Calculated values of effective hole mass, minimum direct gap and effective electron mass for 8 crystals of three elements follow. Method: PBE, program: GPAW. Structures were relaxed beforehand with rVV10. Unlike the other columns, mean atomic mass follows directly from the formula.

| crystal | hole mass (mₑ) | minimum direct gap (eV) | electron mass (mₑ) | mean atomic mass (u) |
|---|---|---|---|---|
| ZnPbSe2 (P6_3mc) | 0.759 | 1.03 | 0.3 | 107.63 |
| W2SeS3 (P3m1) | 0.747 | 1.25 | 0.5 | 90.47 |
| BeSnS2 (P-6m2) | 1.750 | 1.25 | 1.1 | 47.96 |
| WMoO6 (Pmn2_1) | 1.824 | 2.00 | 0.8 | 46.97 |
| ZnPbTe2 (P6_3mc) | 0.863 | 1.09 | 0.2 | 131.94 |
| WMoO6 (Pmc2_1) | 1.820 | 2.14 | 0.9 | 46.97 |
| Mo2SeS3 (P3m1) | 0.849 | 1.12 | 0.7 | 61.18 |
| ZnPbS2 (P6_3mc) | 0.672 | 1.56 | 0.3 | 84.17 |

The effective hole mass ranges from 0.672 mₑ for ZnPbS2 to 1.824 mₑ for WMoO6 (Pmn2_1). As a rule, the entries with larger effective hole masses show lower mean atomic masses.

Counterexample: ZnPbTe2, effective hole mass 0.863 mₑ, mean atomic mass 131.94 u, against ZnPbS2, effective hole mass 0.672 mₑ, mean atomic mass 84.17 u. The effective hole mass is larger for ZnPbTe2, the mean atomic mass higher. ZnPbS2 0.672 mₑ, ZnPbSe2 0.759 mₑ, ZnPbTe2 0.863 mₑ. The effective hole mass increases at every step down the group. A pair close in effective hole mass is ZnPbTe2 and Mo2SeS3 (0.863 mₑ, 0.849 mₑ). Their mean atomic masses are 131.94 u and 61.18 u. Averaged over the 3 crystals that contain lead, the effective hole mass is 0.765 mₑ. The remaining entries average 1.398 mₑ.